## Calculated lattice parameter a and transverse speed of sound of crystals with the cubic perovskite structure

We calculated the lattice parameter a and transverse speed of sound of 11 crystals with the cubic perovskite structure. The calculations used PBE and were run in VASP.

```
crystal  a (Å)  transverse speed of sound (km/s)
TiGeO3   3.883                              4.16
TiInO3   3.919                              3.42
CaMoO3   3.957                              3.57
NaSbO3   3.961                              4.50
GeSnO3   4.055                              3.47
ScInO3   4.065                              2.73
SrSnO3   4.112                              3.80
KMnF3    4.249                              2.87
LaTlO3   4.308                              2.12
KCdCl3   5.257                              2.06
RbGeBr3  5.569                              1.76
```

The lattice parameter a and the transverse speed of sound tend to move in opposite directions. A larger lattice parameter a usually comes with a lower transverse speed of sound. SrSnO3 and TiInO3 go against this. SrSnO3 has a larger lattice parameter a (4.112 Å against 3.919 Å), yet its transverse speed of sound is higher (3.80 km/s against 3.42 km/s). Of the crystals in the table, 8 contain oxygen. They average 3.47 km/s in transverse speed of sound. The remaining crystals average 2.23 km/s.